Listed below are the Young's modulus, Poisson's ratio and Debye temperature of 8 crystals of space group Imm2. None of the values is taken from experiment: each was calculated with PET-OMat-S, with UPET used for the runs.

```
crystal    Young's modulus (GPa)  Poisson's ratio  elastic Debye temperature (K)
Hf2NbCN2                     367            0.258                          517.4
TaVP2                        268            0.250                          483.6
TaNbAs2                      230            0.272                          384.0
TaNbSb2                      157            0.299                          294.3
AlGa4AsP4                    116            0.237                          411.1
TaNbBi2                       99            0.350                          202.2
SiGe4Sn                       90            0.221                          312.1
Cd2HgSe2S                     40            0.353                          173.2
```

Of the crystals listed, Hf2NbCN2 has the highest Young's modulus (367 GPa), while Cd2HgSe2S has the lowest Young's modulus (40 GPa). As a rule, though not without exceptions, the Debye temperature is higher for those crystals whose Young's modulus is higher. If TaNbAs2 is compared with AlGa4AsP4, the tendency is seen to be reversed. The Young's modulus of TaNbAs2 (230 GPa) is higher than that of AlGa4AsP4 (116 GPa), whereas its Debye temperature (384.0 K) is lower than that of AlGa4AsP4 (411.1 K). Along TaNbAs2 230 GPa, TaNbSb2 157 GPa, TaNbBi2 99 GPa, where one element moves down its group while the rest is kept fixed, the Young's modulus decreases steadily.